## Crystals that contain zinc: band gaps

For 16 crystals that contain zinc, this entry gives band gaps as obtained from optB88-vdW calculations in SIESTA. The crystal structures had been relaxed with r2SCAN before these calculations. Unlike the other columns, the mean atomic mass requires no calculation beyond the formula.

```
crystal,structure,mean atomic mass (u),band gap (eV)
MgZnO2,Imma,30.42,2.0
MgZnO2,R-3m,30.42,2.8
MgZnO2,P4/mmm,30.42,1.8
Mg2Zn2SeS3,P3m1,44.32,2.1
MgZn4S5,R3m,44.61,2.4
ZnMoN2,P6_3/mmc,47.34,0.3
ZnS,rock salt,48.72,0.0
ZnCdSnO4,Pmma,51.50,0.4
ZnCd5S6,P3m1,68.32,1.2
Sc4Zn2CuIr,R-3m,70.79,0.0
Zn3TeSeS,Imm2,72.46,1.2
Cu2ZnSnSe4,I-4,78.38,0.0
LaZnSbO,P4/nmm,85.51,0.0
ZnSnSb2,I-42d,106.90,0.0
ZnCd3Pb2Se6,P4/mmm,107.57,0.0
ZnCdTe2,Cm,108.25,0.8
```

Split by whether they contain magnesium, the crystals give mean band gaps of 2.2 eV for the 5 that do and 0.4 eV for the others. A larger band gap goes, on the whole, with a lower mean atomic mass.

Compared with ZnS, ZnCdTe2 has a larger band gap, 0.8 eV against 0.0 eV. Even so, its mean atomic mass of 108.25 u is higher than that of ZnS, 48.72 u. Likewise, Zn3TeSeS has a larger band gap than ZnMoN2 (1.2 eV compared with 0.3 eV), while its mean atomic mass is higher, at 72.46 u against 47.34 u.